The table lists the mean nearest-neighbour distance and band gap of 7 sheets that contain phosphorus, all calculated with PBEsol+D3 in SIESTA 5.4.2.

```
crystal,form,mean nearest-neighbour distance (Å),band gap (eV)
SiP,single layer,2.28,1.811
AgBiPCl,single layer,2.63,0.000
Cd2PCl,3 layers,2.52,0.000
Si2GeP3,single layer,2.29,1.732
Si5GeP6,single layer,2.28,1.763
SiGe5P6,single layer,2.34,1.587
SrPbPI,single layer,2.97,1.234
```

Of the entries, 4 contain silicon, and their mean band gap is 1.723 eV, compared with 0.411 eV for the remaining crystals. Crystals with a larger mean nearest-neighbour distance mostly have a smaller band gap. The tendency does not hold for SrPbPI and Cd2PCl. Of the two, SrPbPI has the larger mean nearest-neighbour distance (2.97 Å against 2.52 Å), while its band gap is larger: 1.234 eV against 0.000 eV.